This page collects calculated density of states near the Fermi level and transverse speed of sound for 7 crystals that contain lithium. The calculations used PBEsol as implemented in VASP.

\begin{tabular}{lrrr}
\hline
crystal & structure & DOS within 0.2 eV of the Fermi level (states/eV per atom) & transverse speed of sound (km/s) \\
\hline
LiRuP & P-62m & 0.3 & 3.519 \\
LiGa2Co & Heusler & 0.5 & 2.912 \\
Li2AlPd & F-43m & 0.4 & 2.753 \\
LiPd2Si & Heusler & 0.4 & 2.400 \\
Li2AlPt & F-43m & 0.3 & 2.375 \\
SrLi & CsCl type & 1.0 & 1.883 \\
LiInPtSn & F-43m & 0.3 & 1.476 \\
\hline
\end{tabular}

We see no clear link between the density of states near the Fermi level and the transverse speed of sound among these crystals. At the two ends of the transverse speed of sound range are LiRuP, with 3.519 km/s, and LiInPtSn, with 1.476 km/s.